# Calculated values of effective electron mass and band gap for crystals that contain lithium

The table lists 7 crystals that contain lithium together with their effective electron mass and band gap, calculated with revPBE in FLEUR. Structural relaxation preceded the calculations and was carried out with PBEsol. No calculation enters the mean atomic mass, which is given by the formula of each crystal.

```
crystal            mean atomic mass (u)  electron mass (mₑ)  band gap (eV)
LiF (rock salt)                      13                 0.9          9.417
Li2TaNbO6 (R-3)                      38                 0.6          2.932
Li3Cl2F (I4/mmm)                     18                 0.6          6.455
Li4SeS (R-3m)                        23                 0.4          3.094
LiInO2 (P6_3/mmc)                    38                 0.3          2.072
NaLi5Sb2 (P3m1)                      38                 0.3          0.670
Li3Sb (P6_3/mmc)                     36                 0.3          0.489
```

A larger band gap goes, as a rule, with a larger effective electron mass. An exception is Li4SeS compared with Li2TaNbO6. Although Li4SeS has the larger band gap, 3.094 eV against 2.932 eV, its effective electron mass of 0.4 mₑ is smaller than the 0.6 mₑ of Li2TaNbO6. Of all crystals listed, LiF has the largest band gap (9.417 eV) and Li3Sb the smallest (0.489 eV).